## Surface energy, work function and mean nearest-neighbour distance across films with (10-10) faces that contain silicon

Each row is one of 6 films with (10-10) faces that contain silicon, with its calculated surface energy, work function and mean nearest-neighbour distance. The method was PBEsol, and the program was VASP.

```
crystal,crystal structure,film,surface energy (J/m²),work function (eV),mean nearest-neighbour distance (Å)
NiPdSi(10-10),P-62m,10.6 Å,2.053,4.82,2.33
CoNi2Si6(10-10),P-3m1,13.1 Å,1.813,4.84,2.28
ScHfSi(10-10),P6_3/mmc,8.1 Å,1.745,3.30,2.76
Pt2Si(10-10),P-62m,11.2 Å,1.743,5.20,2.40
Pd2Si(10-10),P-62m,11.2 Å,1.705,4.83,2.41
Mg2PtSi(10-10),P6_3/mmc,7.4 Å,1.560,3.71,2.54
```

Crystals with a larger work function tend to have a smaller mean nearest-neighbour distance. Pt2Si(10-10) and NiPdSi(10-10) go against this. Pt2Si(10-10) has the larger work function (5.20 eV against 4.82 eV) but the larger mean nearest-neighbour distance (2.40 Å against 2.33 Å).